Point defects in crystals that contain magnesium: maximum atomic spin moment and maximum gap near the Fermi level

We tabulate the maximum atomic spin moment and maximum gap near the Fermi level for 14 point defects in crystals that contain magnesium. Every entry was calculated. The method is r2SCAN+rVV10, and the program is the unnamed code. All structures had been relaxed with r2SCAN before this step.

| crystal | crystal structure | defect | max. spin moment of an atom (μB) | max. gap near the Fermi level (eV) |
|---|---|---|---|---|
| MgZnSiO4 | Imma | In-doped, cell of 56 atoms | 0.1 | 3.214 |
| MgTi2O5 | Cmcm | In-doped, cell of 48 atoms | 0.1 | 3.227 |
| Mg2ZnO3 | P2/m | Li-doped, cell of 48 atoms | 0.1 | 3.708 |
| MgCu2SiSe4 | Pmn2_1 | Sb-doped, cell of 32 atoms | 0.2 | 0.793 |
| MgZnCd2TeS3 | Pm | Tl-doped, cell of 32 atoms | 0.2 | 0.591 |
| MgIn4HgS8 | F-43m | Au-doped, cell of 56 atoms | 0.2 | 1.039 |
| Mg2AlAgTe4 | I-42m | Sb-doped, cell of 40 atoms | 0.3 | 1.566 |
| MgZn3Te4 | Pmm2 | Sb-doped, cell of 32 atoms | 0.3 | 0.550 |
| Mg2ZnHgO4 | Amm2 | Mg vacancy, cell of 31 atoms | 0.3 | 0.959 |
| MgV2O6 | Amm2 | P-doped, cell of 36 atoms | 0.3 | 0.760 |
| MgCo2O4 | spinel | Co vacancy, cell of 27 atoms | 0.4 | 0.238 |
| MgZn4O5 | I4/mmm | Cu-doped, cell of 50 atoms | 0.7 | 0.692 |
| MgZn6Te2Se5 | R3m | Fe-doped, cell of 42 atoms | 3.4 | 0.522 |
| MgMnCr4Se8 | F-43m | Se vacancy (next to 3 Cr and 1 Mn), cell of 27 atoms | 4.4 | 0.250 |

The maximum gap near the Fermi level ranges from 0.238 eV to 3.708 eV. The low end is the Co vacancy in MgCo2O4. The high end is Li-doped Mg2ZnO3. Crystals with a larger maximum gap near the Fermi level mostly have a smaller maximum atomic spin moment. This is a tendency, not a strict rule. Compare Sb-doped Mg2AlAgTe4 with Tl-doped MgZnCd2TeS3. The maximum gap near the Fermi level is larger for Sb-doped Mg2AlAgTe4, at 1.566 eV against 0.591 eV. The maximum atomic spin moment of Sb-doped Mg2AlAgTe4, 0.3 μB, is nevertheless larger than that of Tl-doped MgZnCd2TeS3, 0.2 μB. 7 crystals contain oxygen. Their mean maximum gap near the Fermi level is 1.828 eV. The mean for the others is 0.759 eV.